This table holds effective electron mass, band gap, effective hole mass and mean nearest-neighbour distance for 16 crystals that contain lead, each obtained from r2SCAN calculations run in VASP.

| crystal | electron mass (mₑ) | band gap (eV) | hole mass (mₑ) | mean nearest-neighbour distance (Å) |
|---|---|---|---|---|
| Zn2PbS3 (P-3m1) | 0.22 | 0.304 | 0.41 | 2.618 |
| ZnPbTe2 (P-4m2) | 0.24 | 0.467 | 0.41 | 2.797 |
| Ge2PbTe2Se (Cm) | 0.45 | 0.586 | 0.25 | 2.757 |
| MgPb2TeSe2 (I4/mmm) | 0.20 | 0.744 | 0.27 | 2.920 |
| BePb2SeS2 (P3m1) | 0.59 | 0.870 | 0.63 | 2.488 |
| Cs2SnPbCl6 (Fm-3m) | 0.24 | 1.673 | 0.16 | 3.023 |
| Cs4GePb3Br12 (Im-3m) | 0.21 | 1.688 | 0.15 | 3.124 |
| CsRb3Pb4Br12 (Im-3m) | 0.22 | 2.034 | 0.17 | 3.206 |
| Na4PbO3 (Cc) | 1.54 | 2.427 | 3.51 | 2.217 |
| ZrSn2Pb3O9 (P4/mmm) | 0.36 | 2.647 | 1.66 | 2.212 |
| PbSbAsO6 (P312) | 0.38 | 2.652 | 0.64 | 1.947 |
| WPb2TeO8 (I-4) | 1.38 | 2.945 | 1.54 | 1.949 |
| RbPbBr3 (Pnma) | 0.63 | 3.219 | 1.51 | 3.089 |
| HfSnPb2O6 (Pmm2) | 0.35 | 3.233 | 0.94 | 2.108 |
| Ta2Pb3O8 (C2) | 0.80 | 3.478 | 1.32 | 1.991 |
| PbF2 (P4_12_12) | 0.69 | 4.723 | 2.76 | 2.326 |

The mean nearest-neighbour distance is largest for CsRb3Pb4Br12 at 3.206 Å and smallest for PbSbAsO6 at 1.947 Å. The mean nearest-neighbour distance and the effective hole mass tend to move in opposite directions across the table. Counterexample: PbF2, mean nearest-neighbour distance 2.326 Å, effective hole mass 2.76 mₑ, against PbSbAsO6, mean nearest-neighbour distance 1.947 Å, effective hole mass 0.64 mₑ. The mean nearest-neighbour distance is larger for PbF2, the effective hole mass larger. Na4PbO3 and ZrSn2Pb3O9 have nearly the same mean nearest-neighbour distance, 2.217 Å and 2.212 Å, but clearly different effective hole masses, 3.51 mₑ and 1.66 mₑ.